For 15 crystals of four elements, the maximum atomic spin moment and band gap listed here were calculated with HSE06, using the unnamed plane-wave code. Only the mean atomic mass was not calculated, since it follows directly from the formula.

| crystal | max. spin moment of an atom (μB) | mean atomic mass (u) | band gap (eV) |
|---|---|---|---|
| Mg2ZnNiO4 (Pm) | 1.7 | 29.58 | 2.2 |
| CaYFe2O5 (P4/mmm) | 3.9 | 35.63 | 0.0 |
| KNaMnCl6 (P312) | 3.2 | 36.64 | 2.4 |
| SrYFe2O5 (P4/mmm) | 3.9 | 40.91 | 0.0 |
| BaSr2Fe3O9 (P-3m1) | 3.7 | 41.61 | 0.0 |
| GdYSc2O6 (Pmn2_1) | 6.9 | 43.21 | 6.2 |
| Ba2SrFe3O9 (P-3m1) | 3.7 | 44.92 | 0.0 |
| BaYFe2O5 (P4/mmm) | 3.9 | 46.44 | 0.0 |
| BaY2NiO5 (Immm) | 1.7 | 50.43 | 3.0 |
| FeCu3Se2S2 (Cmm2) | 3.5 | 58.57 | 0.0 |
| Al6Co3PtRu2 (P4/mmm) | 1.4 | 61.33 | 0.0 |
| FeCoRuGe (F-43m) | 3.4 | 72.12 | 0.0 |
| Ba2SrRuSe6 (R-3) | 1.8 | 93.72 | 0.0 |
| CoNiPd4Sn2 (Pmmm) | 1.9 | 97.59 | 0.0 |
| Gd4BiSbO4 (Pmmn) | 6.9 | 102.37 | 0.0 |

For the 3 crystals that contain nickel, the maximum atomic spin moment averages 1.8 μB, whereas the other crystals average 3.9 μB. No clear connection between the band gap and the maximum atomic spin moment appears in these data.